The table below summarises the mean nearest-neighbour distance, surface energy and band gap of 9 films with (010) faces that contain gallium. All values were obtained from PBE calculations performed in GPAW 26.7.0.

| crystal | crystal structure | film | mean nearest-neighbour distance (Å) | surface energy (J/m²) | band gap (eV) |
|---|---|---|---|---|---|
| AlGa2As3(010) | Imm2 | 12.2 Å | 2.4778 | 0.551 | 0.996 |
| AlGaSe3(010) | Cc | 6.8 Å | 2.4099 | 0.095 | 1.537 |
| ZrGa2(010) | Cmmm | 19.5 Å | 2.7991 | 1.185 | 0.000 |
| AlGa3S6(010) | Cm | 3.7 Å | 2.2552 | 0.263 | 1.340 |
| AlGa4As5(010) | Cm | 6.1 Å | 2.4823 | 0.632 | 0.361 |
| TiGa6W(010) | C2/m | 3.8 Å | 2.5940 | 1.331 | 0.000 |
| AlGa5As6(010) | Cm | 6.1 Å | 2.4840 | 0.601 | 0.381 |
| Ga(010) | Cmce | 7.7 Å | 2.6791 | 0.722 | 0.000 |
| Al2GaSbAs2(010) | Cm | 8.4 Å | 2.5047 | 0.569 | 1.034 |

On the whole, the data show a positive tendency, with a larger mean nearest-neighbour distance mostly found alongside a higher surface energy. Comparing AlGa4As5(010) with Al2GaSbAs2(010) illustrates a departure from the trend. With a surface energy of 0.632 J/m² against 0.569 J/m², AlGa4As5(010) might be expected to follow the pattern, yet its mean nearest-neighbour distance of 2.4823 Å is smaller than the 2.5047 Å found for Al2GaSbAs2(010). Of the crystals considered, ZrGa2(010) has the largest mean nearest-neighbour distance, at 2.7991 Å, whereas AlGa3S6(010) has the smallest, at 2.2552 Å.